For 12 films with (010) faces, the work function and density of states near the Fermi level were calculated with PBE in VASP and are given in the table. Relaxation of the crystal structures had been carried out with PBEsol in advance.

| crystal | crystal structure | film | work function (eV) | DOS within 0.2 eV of the Fermi level (states/eV per atom) |
|---|---|---|---|---|
| AlBPN(010) | Cm | 4.6 Å | 4.3 | 0.303 |
| HfTiNbN3(010) | Imm2 | 4.4 Å | 2.8 | 0.514 |
| ZrTiSi2(010) | Pmn2_1 | 13.4 Å | 2.6 | 0.557 |
| ZrPtGe2(010) | Pmn2_1 | 12.4 Å | 3.7 | 0.425 |
| HfWO4(010) | Pmmm | 10.3 Å | 3.2 | 0.652 |
| TaNb(010) | Cmmm | 9.3 Å | 4.7 | 1.291 |
| PtIr(010) | Pmmn | 5.8 Å | 5.5 | 1.522 |
| Pd3P(010) | – | 7 Å, Pd at the surface | 4.7 | 0.369 |
| TiSi(010) | Pnma | 5.4 Å | 4.1 | 0.604 |
| NbWO4(010) | Cmmm | 14.1 Å | 4.9 | 0.465 |
| Ga3Bi2As(010) | Imm2 | 19.4 Å | 4.1 | 0.043 |
| Ba2SiGe(010) | – | 8 Å, Si at the surface | 3.1 | 0.865 |

The work function and the density of states near the Fermi level do not appear to be related in any clear way here. PtIr(010) has the highest density of states near the Fermi level of the table, 1.522 states/eV per atom, and Ga3Bi2As(010) the lowest, 0.043 states/eV per atom.